The density of states near the Fermi level, mean nearest-neighbour distance, work function and surface energy of 12 films that contain platinum were computed with the unnamed code, using PBEsol, and are shown in the following table.

```
crystal           crystal structure    film  DOS within 0.2 eV of the Fermi level (states/eV per atom)  mean nearest-neighbour distance (Å)  work function (eV)  surface energy (J/m²)
Ni3Pd2PtSi3(010)               Amm2  21.0 Å                                                       0.27                               2.3351                 4.8                  2.006
Pt2Si3(0001)               P6_3/mmc  12.1 Å                                                       0.30                               2.4273                 4.3                  1.326
PtTeSe(10-10)                 P-3m1  13.6 Å                                                       0.35                               2.5709                 5.1                  0.728
Pt2SiGe(100)                 Pmn2_1   9.1 Å                                                       0.37                               2.4119                 4.9                  1.539
PdPtSi2(010)                 Pmc2_1  18.0 Å                                                       0.42                               2.4042                 4.8                  2.239
CoCu5Pt(010)                     Cm   5.2 Å                                                       0.68                               2.3957                 4.7                  2.032
GdPt3(111)               Cu3Au type   7.1 Å                                                       0.91                               2.8405                 4.5                  1.752
Ta8Pt(100)                   I4/mmm  14.4 Å                                                       0.92                               2.7797                 4.1                  3.401
NiCu2Pt(010)                     Cm   6.6 Å                                                       0.97                               2.4630                 4.8                  2.169
Ti2NiPtSi2(100)              Pmn2_1   5.6 Å                                                       1.00                               2.3841                 4.6                  2.655
MnCoNiPt(110)                  Pmm2   8.5 Å                                                       1.12                               2.4619                 5.0                  2.074
PtRh(10-10)                    R-3m   3.9 Å                                                       1.92                               2.6226                 5.4                  2.435
```

The density of states near the Fermi level ranges from 0.27 states/eV per atom for Ni3Pd2PtSi3(010) to 1.92 states/eV per atom for PtRh(10-10). There is a tendency for the density of states near the Fermi level to be higher when the surface energy is higher. The tendency does not hold for Ta8Pt(100) and MnCoNiPt(110). With 3.401 J/m² against 2.074 J/m², Ta8Pt(100) has the higher surface energy, but with 0.92 states/eV per atom against 1.12 states/eV per atom, its density of states near the Fermi level is lower. The 5 crystals that contain silicon have a mean density of states near the Fermi level of 0.47 states/eV per atom. For the others, the mean is 0.98 states/eV per atom.